Calculated band gap, volume per atom and density of crystals that contain lutetium

The following values of band gap, volume per atom and density were calculated for 14 crystals that contain lutetium with r2SCAN, using VASP 6.6.1.

```
crystal                   band gap (eV)  volume per atom (Å³)  density (g/cm³)
LuYP4C4 (P4/m)                    0.000                 15.54            4.658
LaLu5ScAlO12 (Cm)                 4.435                 13.25            8.006
LiLu2Pt (Heusler)                 0.000                 20.10           11.398
LuYO3 (cubic perovskite)          1.200                 14.63            7.079
Lu2Si2O7 (Fd-3m)                  5.692                  9.83            7.957
Lu3Y3Ta2O14 (C2)                  3.907                 13.07            7.952
LuYNi2Sb2 (P-4m2)                 0.326                 20.69            8.357
LuAgO2 (R-3m)                     2.486                 15.69            8.328
Lu4Ti3O12 (R-3)                   3.126                 11.13            8.128
LuF3 (P-3m1)                      7.241                 13.90            6.926
LuSc2BiO6 (P4/mmm)                2.004                 12.92            7.325
LuScO3 (R-3)                      4.936                 12.81            6.946
LuNi2Ge2 (I4/mmm)                 0.000                 15.44            9.414
LuPd3 (Cu3Au type)                0.000                 16.70           12.287
```

Crystals that contain oxygen, 8 in number, average a band gap of 3.473 eV. The rest average 1.261 eV. Across the table, the volume per atom generally falls as the band gap rises.

LuF3 and Lu4Ti3O12 run against this tendency: LuF3 has the larger band gap (7.241 eV against 3.126 eV), yet its volume per atom is larger (13.90 Å³ against 11.13 Å³). LuYNi2Sb2 and LuYP4C4 form a further exception: LuYNi2Sb2 has the larger band gap (0.326 eV against 0.000 eV), yet its volume per atom is larger than that of LuYP4C4 (20.69 Å³ against 15.54 Å³).